# The density of states near the Fermi level, lattice parameter c, density and Fermi velocity of crystals of the NiAs type from calculation

The table that follows gives calculated values of density of states near the Fermi level, lattice parameter c, density and Fermi velocity for 8 crystals of the NiAs type. All calculations were run in SIESTA with AM05.

```
crystal  DOS within 0.2 eV of the Fermi level (states/eV per atom)  c (Å)  density (g/cm³)  mean Fermi velocity (×10⁵ m/s)
NbN                                                           0.30   5.82             8.34                           4.336
AuSn                                                          0.33   5.56            11.49                          11.707
SiGe                                                          0.36   5.78             4.71                          11.219
MnBi                                                          0.49   5.64            10.02                           5.340
CoP                                                           0.55   4.81             6.45                           5.143
CoAs                                                          0.67   4.97             8.32                           4.595
CoSb                                                          0.68   5.12             9.17                           4.882
CoBi                                                          0.96   5.23            12.15                           3.786
```

The lattice parameter c ranges from 4.81 Å for CoP to 5.82 Å for NbN. Broadly speaking, density of states near the Fermi level and lattice parameter c move in opposite directions: the crystals whose density of states near the Fermi level is higher mostly show a smaller lattice parameter c. The tendency is not without exceptions. Thus CoBi has a higher density of states near the Fermi level than CoP (0.96 states/eV per atom against 0.55 states/eV per atom), yet its lattice parameter c is larger: 5.23 Å compared with 4.81 Å. Of the crystals listed, 4 contain cobalt. Their mean lattice parameter c is 5.03 Å, against 5.70 Å for the remainder. A clear trend appears in CoP 4.81 Å, CoAs 4.97 Å, CoSb 5.12 Å, CoBi 5.23 Å: with each step down the group, the lattice parameter c increases.